Below are PBE results for 9 crystals of three elements. The calculations were run in Quantum ESPRESSO and give the minimum direct gap and effective electron mass of each crystal. All calculations start from structures that PBEsol had already relaxed.

```
crystal	structure	minimum direct gap (eV)	electron mass (mₑ)
Rb4TiSe4	P-43m	2.292	1.76
ZnHgS2	P3m1	0.492	0.08
NbAlO4	P2/c	3.467	1.39
ZrSiC2	P6_3mc	0.910	0.47
YGaN2	P3m1	1.209	0.15
La2PbS4	I-42d	2.266	0.57
Al6P5N	P31m	1.625	0.38
Sc2BN3	P3m1	2.324	1.19
Zr3HfS8	P-4m2	0.835	0.18
```

Sorting by effective electron mass roughly sorts the crystals by minimum direct gap as well. Where the effective electron mass is larger, the minimum direct gap is usually larger. Compare Rb4TiSe4 with NbAlO4. The effective electron mass is 1.76 mₑ for Rb4TiSe4 and 1.39 mₑ for NbAlO4. The minimum direct gap, however, is 2.292 eV for Rb4TiSe4 and 3.467 eV for NbAlO4, so that of Rb4TiSe4 is smaller. Of all crystals listed, NbAlO4 has the largest minimum direct gap (3.467 eV). ZnHgS2 has the smallest minimum direct gap (0.492 eV).